# Crystals that contain phosphorus, density, formation energy and volume per atom from calculation

This table gives density, formation energy and volume per atom for 10 crystals that contain phosphorus, all values calculated with MACE-MPA-0+D3(BJ) in MACE.

```
crystal    structure  density (g/cm³)  formation energy (eV/atom)  volume per atom (Å³)
BiPTe2          P3m1              7.3                       0.020                28.232
SiPbAsP          R3m              5.4                       0.103                26.359
In4As3P         Pmm2              5.3                      -0.183                27.941
GaInAsP           Cm              4.9                      -0.235                24.379
In8P7N          P3m1              4.9                      -0.123                24.149
GeP             C2/m              4.2                      -0.002                20.727
AlIn2P3           Cc              4.1                      -0.312                23.851
Al8As5P3          P2              3.3                      -0.482                21.705
Al6SbAsP4         Cm              3.1                      -0.456                21.746
Al2BP3          Imm2              2.6                      -0.350                17.012
```

Crystals with a larger volume per atom generally have a higher density. Al6SbAsP4 departs from this: its volume per atom is larger than that of GeP (21.746 Å³ against 20.727 Å³), yet its density is lower (3.1 g/cm³ against 4.2 g/cm³).

The mean atomic mass, in u, divided by the volume per atom, in Å³, and multiplied by 1.6605 yields the density in g/cm³. Among these crystals the volume per atom is largest for BiPTe2 (28.232 Å³) and smallest for Al2BP3 (17.012 Å³).